Below are the elastic constant C11 and electronic permittivity of 18 crystals of space group P-4m2. The values are results of PBE calculations carried out with VASP.

```
crystal,C11 (GPa),electronic relative permittivity
Mg4Te3S,61.8,5.285
Mg2SeS,80.5,4.344
RbScCdN2,102.3,5.756
Zn2SeS,111.9,6.599
RbMgScN2,119.3,4.765
RbScZnN2,121.2,5.226
AlInP2,130.2,9.434
Al2AsP,141.1,8.798
Be2TeS,146.8,6.521
Al4AsP3,148.2,8.485
ZnBeS2,148.4,5.592
GaAlP2,153.9,9.344
MgZnO2,204.1,3.770
Al2Ga3InN6,326.3,6.033
ZrHfO4,350.6,5.256
GaAlN2,366.7,5.227
AlBN2,545.0,4.825
SiGeC6,593.6,7.370
```

SiGeC6 has the highest elastic constant C11 (593.6 GPa) and Mg4Te3S the lowest (61.8 GPa). No clear relation between the electronic permittivity and the elastic constant C11 can be seen in this table.